For 10 point defects in crystals that contain aluminium, the defect formation energy, maximum shift of a host atom and outward shift of the neighbours were calculated with SevenNet-0 using SevenNet 0.13.0, and the table gives the results.

| crystal | crystal structure | defect | defect formation energy (eV) | max. shift of a host atom (Å) | mean outward shift of neighbours (Å) |
|---|---|---|---|---|---|
| Al5GaN6 | P3m1 | Al vacancy (site 4 of 5), cell of 47 atoms | 8.95 | 0.33 | 0.3 |
| LaAlO3 | I4/mcm | La-on-Al antisite, cell of 40 atoms | 4.61 | 0.47 | 0.3 |
| Al4CuRu | R-3m | Cu-on-Ru antisite, cell of 24 atoms | 0.36 | 0.03 | 0.0 |
| Al5As2P3 | R3m | As vacancy (site 2 of 2), cell of 29 atoms | 3.15 | 0.46 | −0.4 |
| Al2O3 | R3m | Al vacancy (5-fold site), cell of 34 atoms | 3.33 | 0.23 | 0.1 |
| AlGaInSb3 | Imm2 | In-on-Ga antisite, cell of 30 atoms | 0.08 | 0.13 | 0.1 |
| ScAlN2 | P3m1 | Sc vacancy, cell of 35 atoms | 8.56 | 0.47 | 0.2 |
| Al4CuAu | I422 | Cu-on-Au antisite, cell of 24 atoms | 0.33 | 0.11 | −0.1 |
| ScAl3O6 | R3 | Al vacancy (site 1 of 3), cell of 39 atoms | 11.28 | 0.26 | 0.2 |
| Al10WMo | P312 | Al vacancy (site 3 of 5), cell of 47 atoms | 0.88 | 0.13 | 0.0 |

In most pairs, the crystal with the higher defect formation energy also has the larger maximum shift of a host atom. The Al vacancy in ScAl3O6 and the La-on-Al antisite in LaAlO3 run against this tendency: the Al vacancy in ScAl3O6 has the higher defect formation energy (11.28 eV against 4.61 eV), yet its maximum shift of a host atom is smaller, 0.26 Å against 0.47 Å. All defects are neutral, with energies given for atoms exchanged with the pure elements.